### Shear modulus, formation energy and bulk modulus across crystals of space group P2

We calculated the shear modulus, formation energy and bulk modulus of 10 crystals of space group P2. The method was PET-OMat-S, and the runs were done in UPET.

| crystal | shear modulus (GPa) | formation energy (eV/atom) | bulk modulus (GPa) |
|---|---|---|---|
| CdHgTeS | 13.1 | -0.260 | 28.1 |
| TaCu2AgTe2S2 | 18.2 | -0.445 | 30.1 |
| TaVTe4Se4 | 23.4 | -0.352 | 40.6 |
| Al2Ga2SbAs2P | 37.2 | -0.331 | 61.0 |
| Ti2Al5Pt | 37.6 | -0.404 | 120.1 |
| HfMn3Fe3Ge6 | 82.4 | -0.275 | 130.9 |
| HfTiTa2Si8 | 109.4 | -0.480 | 158.5 |
| Mn2Fe2Ni7Pt5 | 90.5 | -0.211 | 165.0 |
| MnFe3Ni7Pt5 | 91.4 | -0.193 | 165.2 |
| WMoSi4 | 130.9 | -0.357 | 205.5 |

- MnFe3Ni7Pt5 has the highest formation energy here, -0.193 eV/atom. HfTiTa2Si8 has the lowest, -0.480 eV/atom.
- Put the bulk modulus next to the formation energy. No clear pattern shows up in this set.
- Group the crystals. The 3 that contain iron have a mean formation energy of -0.226 eV/atom. The remaining ones have a mean of -0.376 eV/atom.